The following table summarises calculated density and maximum atomic spin moment for 10 crystals that contain caesium, obtained with PBEsol in VASP. The mean atomic mass given in the table is not a calculated result but follows directly from the chemical formula.

| crystal | structure | mean atomic mass (u) | density (g/cm³) | max. spin moment of an atom (μB) |
|---|---|---|---|---|
| CsKMnF6 | F-43m | 37.9 | 3.57 | 2.70 |
| CsRbKCrF6 | F-43m | 42.3 | 4.03 | 2.79 |
| CsFeMo2O8 | P-3m1 | 42.4 | 3.78 | 3.98 |
| Cs2NaMnF6 | Fm-3m | 45.8 | 4.67 | 3.64 |
| CsMnCl3 | R-3m | 58.8 | 3.63 | 4.42 |
| CsCoCuS2 | I-4m2 | 63.9 | 5.24 | 1.83 |
| CsRe2O6 | Fd-3m | 66.8 | 7.38 | 0.74 |
| CsCrBr3 | C2/m | 84.9 | 4.61 | 3.61 |
| Cs2MoBr6 | Fm-3m | 93.5 | 4.69 | 1.64 |
| Cs2HfVBr6 | P-3m1 | 97.5 | 5.39 | 1.69 |

Among all entries, the largest maximum atomic spin moment is found for CsMnCl3 and the smallest maximum atomic spin moment for CsRe2O6, with values of 4.42 μB and 0.74 μB respectively. On the whole, the maximum atomic spin moment runs against the density, with crystals of higher density mostly showing a smaller maximum atomic spin moment. Comparing Cs2NaMnF6 with CsKMnF6 shows a departure from the tendency: Cs2NaMnF6 has the higher density (4.67 g/cm³ versus 3.57 g/cm³) but the larger maximum atomic spin moment (3.64 μB versus 2.70 μB). Averaged over the 3 crystals that contain manganese, the maximum atomic spin moment is 3.59 μB, compared with 2.33 μB for the others. Although the density of CsKMnF6 (3.57 g/cm³) is close to that of CsMnCl3 (3.63 g/cm³), the maximum atomic spin moment is 2.70 μB for the one and 4.42 μB for the other.